**Calculated distance to the site's neighbours and gap between filled and empty levels of point defects in crystals that contain oxygen**

The following table gives the distance to the site's neighbours and gap between filled and empty levels of 11 point defects in crystals that contain oxygen, as calculated with PBE in VASP 6.6.1.

| crystal | crystal structure | defect | mean distance to neighbours (Å) | gap between filled and empty levels (eV) |
|---|---|---|---|---|
| MgZn3Cd2O6 | P3m1 | In-doped, cell of 36 atoms | 2.1012 | 0.000 |
| TaAlPb2O6 | Pmm2 | 8.33% F | 2.1522 | 0.000 |
| LiNbO3 | R3c | Pb-doped, cell of 40 atoms | 2.5224 | 0.000 |
| Ba2ZrSnO6 | Fm-3m | Ti-doped, cell of 40 atoms | 2.0282 | 2.924 |
| Al3GaO6 | R3 | Zn-doped, cell of 40 atoms | 2.0758 | 0.000 |
| MgSiO3 | C2/m | Ag-doped, cell of 30 atoms | 2.2670 | 0.022 |
| SnSiO4 | C222_1 | Ge-doped, cell of 24 atoms | 1.7584 | 3.119 |
| ZrO2 | P2_1/c | 25% Nb | 2.1348 | 0.043 |
| TeO2 | P4_32_12 | N-doped, cell of 24 atoms | 1.9930 | 0.149 |
| Rb2Hf2O5 | P4/mmm | Sr-doped, cell of 36 atoms | 3.1808 | 0.000 |
| Cd2As2O7 | C2/m | N-doped, cell of 33 atoms | 1.7808 | 0.465 |

Crystals with a larger distance to the site's neighbours generally had a smaller gap between filled and empty levels. An exception to this tendency was Ag-doped MgSiO3: its distance to the site's neighbours was larger than that of In-doped MgZn3Cd2O6 (2.2670 Å against 2.1012 Å), yet its gap between filled and empty levels was larger (0.022 eV against 0.000 eV). Although the distance to the site's neighbours of Ge-doped SnSiO4, 1.7584 Å, was close to that of N-doped Cd2As2O7, 1.7808 Å, their gap between filled and empty levels differed markedly, at 3.119 eV and 0.465 eV.